Debye temperature, shear modulus, longitudinal speed of sound and density of crystals that contain indium

This table reports calculated Debye temperature, shear modulus, longitudinal speed of sound and density for 7 crystals that contain indium. The calculations used LDA in SIESTA 5.4.2.

\begin{tabular}{lrrrr}
\hline
crystal & elastic Debye temperature (K) & shear modulus (GPa) & longitudinal speed of sound (km/s) & density (g/cm³) \\
\hline
In2Cd (antifluorite) & 99.38 & 5.52 & 2.8 & 7.411 \\
K2InAgCl6 (Fm-3m) & 176.77 & 7.89 & 3.9 & 3.320 \\
AgInTe2 (I-42d) & 164.83 & 15.06 & 3.4 & 6.183 \\
InBi (zinc blende) & 147.71 & 15.79 & 2.9 & 7.231 \\
In2Au (antifluorite) & 176.80 & 23.15 & 3.3 & 10.483 \\
GaInAs2 (R3m) & 278.94 & 33.83 & 4.4 & 5.545 \\
Sc3InN4 (Pm-3m) & 757.49 & 149.36 & 8.6 & 5.597 \\
\hline
\end{tabular}

In most cases, the density is lower where the longitudinal speed of sound is higher. Sc3InN4 and K2InAgCl6 depart from this tendency. Sc3InN4 has the higher longitudinal speed of sound (8.6 km/s against 3.9 km/s), yet its density (5.597 g/cm³) is higher than that of K2InAgCl6 (3.320 g/cm³). With 10.483 g/cm³, In2Au shows the highest density of the crystals listed, whereas K2InAgCl6 shows the lowest density, 3.320 g/cm³. Volumes from LDA are typically somewhat smaller than measured ones, so the densities are slightly too high.